# Crystals of space group Pmma that contain cobalt, degree of spin polarisation near the Fermi level, net spin moment per atom and formation energy

For 6 crystals of space group Pmma that contain cobalt, we calculated the degree of spin polarisation near the Fermi level, net spin moment per atom and formation energy with PBEsol, using VASP. The results are collected in the following table. The mean atomic mass in the table is not a calculated result. It follows directly from the formula.

| crystal | mean atomic mass (u) | degree of spin polarisation (%) | net moment per atom (μB) | formation energy (eV/atom) |
|---|---|---|---|---|
| Co2SiGe | 54.6 | 55.9 | 0.22 | -0.276 |
| LuInCo2 | 101.9 | 55.7 | 0.54 | -0.264 |
| YInCo2 | 80.4 | 54.8 | 0.53 | -0.280 |
| FeCoNi2 | 58.0 | 53.1 | 1.35 | -0.055 |
| Fe2CoNi | 57.3 | 28.8 | 1.75 | 0.010 |
| MnCoTe2 | 92.3 | 0.8 | 0.61 | -0.062 |

On the whole, a higher formation energy tends to come with a larger net spin moment per atom. Co2SiGe and YInCo2 go against this tendency. With a formation energy of -0.276 eV/atom, Co2SiGe is above YInCo2 (-0.280 eV/atom), while the net spin moment per atom of Co2SiGe, 0.22 μB, is smaller than that of YInCo2, 0.53 μB. The formation energy is highest for Fe2CoNi (0.010 eV/atom) and lowest for YInCo2 (-0.280 eV/atom).